**Mean nearest-neighbour distance, band gap and density of crystals that contain hafnium**

The table below lists the mean nearest-neighbour distance, band gap and density of 10 crystals that contain hafnium, which I calculated with rVV10 in the unnamed code. The mean atomic mass did not need a calculation and simply followed from the chemical formula.

| crystal | structure | mean nearest-neighbour distance (Å) | band gap (eV) | mean atomic mass (u) | density (g/cm³) |
|---|---|---|---|---|---|
| HfPtSe2S2 | P2/m | 2.528 | 0.50 | 99 | 7.2 |
| Hf3MoS8 | P-3m1 | 2.539 | 0.00 | 74 | 5.7 |
| ZrHfS4 | P2/m | 2.572 | 0.85 | 66 | 4.8 |
| Zr2Hf3SeS9 | Cm | 2.579 | 0.72 | 72 | 5.2 |
| Zr3HfSe12 | Cm | 2.588 | 0.15 | 87 | 5.9 |
| HfSeS | P3m1 | 2.614 | 0.71 | 97 | 6.6 |
| HfPdSe4 | P2/m | 2.624 | 0.00 | 100 | 7.0 |
| Hf3TaTeSe7 | P3m1 | 2.705 | 0.00 | 116 | 7.5 |
| HfSe2 | P6_3/mmc | 2.726 | 0.00 | 112 | 7.2 |
| HfPdTe4 | P2/m | 2.830 | 0.00 | 133 | 7.5 |

HfPtSe2S2 and HfPdSe4 had nearly the same mean atomic mass (99 u and 100 u) but clearly different band gap: 0.50 eV against 0.00 eV. Crystals with a higher mean atomic mass mostly had a smaller band gap. One exception was HfPtSe2S2: its mean atomic mass was higher than that of Hf3MoS8 (99 u against 74 u), yet its band gap was larger (0.50 eV against 0.00 eV). The 5 crystals that contain sulfur had a mean band gap of 0.56 eV, against 0.03 eV for the rest.